### Table of volume per atom and density for crystals of two elements

The table lists the volume per atom and density of 8 crystals of two elements, calculated with PBE in the unnamed code. Values of the mean atomic mass were obtained from the formula, not from the calculations.

```
crystal	structure	mean atomic mass (u)	volume per atom (Å³)	density (g/cm³)
SrC8	P6/mmm	20.41	11.74	2.888
Mg2B3	P4_2/mcm	16.21	14.14	1.903
ZrSi2	cubic Laves	49.13	15.54	5.250
SnTe3	P4mm	125.38	32.28	6.450
Sc2Cr	cubic Laves	47.30	22.23	3.534
W2Ge3	P4/mmm	117.11	23.87	8.149
In2Sb	Pnnm	117.13	33.53	5.801
As4Te3	Im-3m	97.50	25.11	6.447
```

Among the listed crystals, the volume per atom is largest for In2Sb (33.53 Å³) and smallest for SrC8 (11.74 Å³). The volume per atom tends to increase with the mean atomic mass: crystals whose mean atomic mass is higher mostly have a larger volume per atom.

One deviation concerns SrC8 and Mg2B3: with 20.41 u against 16.21 u, SrC8 has the higher mean atomic mass, yet its volume per atom, 11.74 Å³, is smaller than the 14.14 Å³ of Mg2B3. With mean atomic mass values of 117.11 u and 117.13 u, W2Ge3 and In2Sb are nearly identical in this respect, yet their volume per atom values, 23.87 Å³ and 33.53 Å³, differ clearly.